The formation energy, Young's modulus, Poisson's ratio and transverse speed of sound of 16 crystals that contain antimony were calculated with PBE, using the unnamed code, and are collected in the table.

| crystal | formation energy (eV/atom) | Young's modulus (GPa) | Poisson's ratio | transverse speed of sound (km/s) |
|---|---|---|---|---|
| AgSbO3 (Fd-3m) | -0.94 | 157.44 | 0.29 | 3.07 |
| In6Sb2AsP3 (P31m) | -0.15 | 61.22 | 0.28 | 2.17 |
| In2SbAs (R3m) | -0.16 | 54.06 | 0.28 | 1.98 |
| InSb (zinc blende) | -0.12 | 49.68 | 0.28 | 1.88 |
| Al2In4SbAs3P2 (P1) | -0.28 | 74.39 | 0.27 | 2.50 |
| Sr3LiSbO6 (R-3c) | -2.37 | 118.36 | 0.27 | 3.03 |
| AlInSbP (R3m) | -0.24 | 73.96 | 0.27 | 2.59 |
| Al3InSb2P2 (Cm) | -0.29 | 83.26 | 0.26 | 2.90 |
| Y4Ni3PtSb4 (P-43m) | -0.97 | 132.19 | 0.26 | 2.63 |
| Al5GaSb2As4 (Cm) | -0.35 | 89.27 | 0.25 | 2.97 |
| AlGa2InSbAs3 (Cm) | -0.29 | 80.72 | 0.25 | 2.57 |
| Al3Ga3Sb2As4 (Cm) | -0.31 | 88.88 | 0.24 | 2.82 |
| AlGa3Sb4 (P-4m2) | -0.16 | 69.74 | 0.24 | 2.37 |
| Ga3SbAs2 (I-4m2) | -0.26 | 86.41 | 0.23 | 2.60 |
| Ga7Sb3As2P2 (P1) | -0.26 | 91.21 | 0.23 | 2.72 |
| K2TaSbO6 (P4/mmm) | -2.06 | 283.53 | 0.21 | 4.38 |

Among the entries, the highest Young's modulus belongs to K2TaSbO6, at 283.53 GPa, and the lowest to InSb, at 49.68 GPa. The data show a tendency for the transverse speed of sound to be higher in crystals whose Young's modulus is higher. Y4Ni3PtSb4 and Al3InSb2P2 run counter to this trend. The Young's modulus is 132.19 GPa for Y4Ni3PtSb4 and 83.26 GPa for Al3InSb2P2, whereas the transverse speed of sound is 2.63 km/s and 2.90 km/s, so that the transverse speed of sound of Y4Ni3PtSb4 is lower despite its higher Young's modulus. For the 3 crystals that contain oxygen, the Young's modulus averages 186.44 GPa. The other crystals average 79.61 GPa.